The following table gives calculated values for the electron affinity and ionisation energy of 12 films that contain aluminium. All values come from HSE06@PBE calculations performed in GPAW. The underlying structures are those obtained from an earlier relaxation with PBEsol.

```json
[
  {"crystal": "AlGa2AsP2(11-20)", "crystal structure": "P3m1", "film": "5.9 Å", "electron affinity (eV)": 4.82, "ionisation energy (eV)": 5.77},
  {"crystal": "Al2InAsP2(11-20)", "crystal structure": "P3m1", "film": "8.0 Å", "electron affinity (eV)": 3.90, "ionisation energy (eV)": 5.77},
  {"crystal": "Al2B3P5(010)", "crystal structure": "Cm", "film": "6.8 Å", "electron affinity (eV)": 4.40, "ionisation energy (eV)": 5.89},
  {"crystal": "AlInP2(11-20)", "crystal structure": "R3m", "film": "8.0 Å", "electron affinity (eV)": 3.84, "ionisation energy (eV)": 5.95},
  {"crystal": "Al2GaInP4(010)", "crystal structure": "Cm", "film": "7.9 Å", "electron affinity (eV)": 3.92, "ionisation energy (eV)": 5.99},
  {"crystal": "Al3AsP2(11-20)", "crystal structure": "P3m1", "film": "7.8 Å", "electron affinity (eV)": 4.09, "ionisation energy (eV)": 6.05},
  {"crystal": "InAlN2(110)", "crystal structure": "I-42d", "film": "8.3 Å", "electron affinity (eV)": 4.09, "ionisation energy (eV)": 6.08},
  {"crystal": "Al2GaInN4(010)", "crystal structure": "Cm", "film": "8.1 Å", "electron affinity (eV)": 3.70, "ionisation energy (eV)": 6.32},
  {"crystal": "GaAlP2(11-20)", "crystal structure": "P3m1", "film": "3.8 Å", "electron affinity (eV)": 3.51, "ionisation energy (eV)": 6.38},
  {"crystal": "Al2SiO5(001)", "crystal structure": "Cmcm", "film": "4.5 Å", "electron affinity (eV)": 2.05, "ionisation energy (eV)": 6.59},
  {"crystal": "AlAsN2O(010)", "crystal structure": "Cc", "film": "11.6 Å", "electron affinity (eV)": 3.66, "ionisation energy (eV)": 7.30},
  {"crystal": "Al2O3(100)", "crystal structure": "C2/m", "film": "17.3 Å", "electron affinity (eV)": 2.10, "ionisation energy (eV)": 8.20}
]
```

At the upper end of the range of electron affinities stands AlGa2AsP2(11-20) with 4.82 eV, and at the lower end Al2SiO5(001) with 2.05 eV. As a rule, those crystals whose electron affinity is larger have an ionisation energy that is lower.

Not every pair follows the trend. InAlN2(110), whose electron affinity is larger than that of AlInP2(11-20) (4.09 eV versus 3.84 eV), has an ionisation energy of 6.08 eV, which is higher than the 5.95 eV found for AlInP2(11-20). The same irregularity appears in the comparison of Al3AsP2(11-20) with Al2InAsP2(11-20), where Al3AsP2(11-20) combines the larger electron affinity (4.09 eV, against 3.90 eV) with an ionisation energy that is higher (6.05 eV, against 5.77 eV). Averaged over the 3 crystals that contain oxygen, the electron affinity is 2.60 eV. For the remaining crystals the average is 4.03 eV.